# Summary of maximum gap near the Fermi level and maximum atomic spin moment for point defects in crystals that contain oxygen

Below are the maximum gap near the Fermi level and maximum atomic spin moment of 13 point defects in crystals that contain oxygen. All values were calculated with r2SCAN+rVV10 in the unnamed plane-wave code. Structural relaxation had been done separately, with PBEsol.

| crystal | crystal structure | defect | max. gap near the Fermi level (eV) | max. spin moment of an atom (μB) |
|---|---|---|---|---|
| NiSb2O4 | P4_2/mbc | Sb vacancy, cell of 27 atoms | 0.445 | 1.209 |
| GaInO3 | Cm | In vacancy (4-fold site), cell of 29 atoms | 0.798 | 0.808 |
| MgZn4Cd3O8 | Cm | Zn vacancy (site 3 of 3), cell of 31 atoms | 0.854 | 0.358 |
| TiNi4GeO8 | F-43m | 12.5% N | 0.899 | 1.605 |
| Zn2PHO5 | P-1 | Cu-doped, cell of 36 atoms | 1.859 | 0.712 |
| ZrO2 | P4_2/mnm | Zr vacancy, cell of 23 atoms | 2.187 | 1.058 |
| Li2CrO4 | Cmcm | Li interstitial, cell of 29 atoms | 2.386 | 0.392 |
| ZnSi2SnO7 | C2 | B-doped, cell of 33 atoms | 2.898 | 0.348 |
| ZrHfO4 | P2_1/m | Hf vacancy, cell of 23 atoms | 3.022 | 0.724 |
| SrSc2ZrO6 | Pmc2_1 | Sc vacancy, cell of 39 atoms | 3.180 | 0.675 |
| LaLuY2O6 | Pm | Y vacancy (4-fold site), cell of 29 atoms | 3.498 | 0.565 |
| LuScSi2O7 | C2 | Cl-doped, cell of 33 atoms | 4.088 | 0.196 |
| Sc2Si2O7 | C2/m | Sc-on-Si antisite, cell of 33 atoms | 4.871 | 0.341 |

Where the maximum gap near the Fermi level was larger, the maximum atomic spin moment was usually smaller. This did not hold for the Hf vacancy in ZrHfO4 and the Zn vacancy in MgZn4Cd3O8. The Hf vacancy in ZrHfO4 had a larger maximum gap near the Fermi level (3.022 eV, against 0.854 eV for the Zn vacancy in MgZn4Cd3O8), and yet its maximum atomic spin moment was larger: 0.724 μB against 0.358 μB. Averaged over the 3 crystals that contain silicon, the maximum atomic spin moment was 0.295 μB, compared with 0.811 μB for the others.